**Data set: net spin moments per atom of crystals of three elements**

For 13 crystals of three elements, we report the net spin moments per atom as obtained from calculations with optB88-vdW, run in VASP. The crystal structures used here had already been relaxed with PBE+D3(BJ) before these calculations were run. No calculation is needed for the mean atomic mass, which is obtained from the composition given by the formula.

```
crystal          mean atomic mass (u)  net moment per atom (μB)
VPtTe4 (C2/m)                   126.1                     0.244
Re2TeSe3 (P3m1)                 122.8                     0.030
VGaTe4 (P2/m)                   105.2                     0.000
VBiSe4 (P-6m2)                   96.0                     0.164
VSbSe4 (P-6m2)                   81.4                     0.152
VSnSe4 (P2/m)                    80.9                     0.124
VAsSe4 (P-6m2)                   73.6                     0.161
VPSe4 (P-6m2)                    66.3                     0.157
VPtS4 (C2/m)                     62.4                     0.185
HfVS4 (C2/m)                     59.6                     0.166
VSnS4 (P2/m)                     49.6                     0.120
VMoS4 (P-6m2)                    45.9                     0.124
VSbCl8 (Cmmm)                    45.6                     0.019
```

Of all entries, VPtTe4 has the largest net spin moment per atom, at 0.244 μB, while VGaTe4 has the smallest net spin moment per atom, at 0.000 μB. There is no evident connection between the mean atomic mass and the net spin moment per atom of the crystals listed here. With mean atomic masses of 45.9 u and 45.6 u, VMoS4 and VSbCl8 are almost alike in this respect, yet their net spin moments per atom differ clearly, at 0.124 μB and 0.019 μB. The net spin moment per atom follows no single direction through the series VPSe4 0.157 μB, VAsSe4 0.161 μB, VSbSe4 0.152 μB, VBiSe4 0.164 μB, in which only one element changes, going down its group.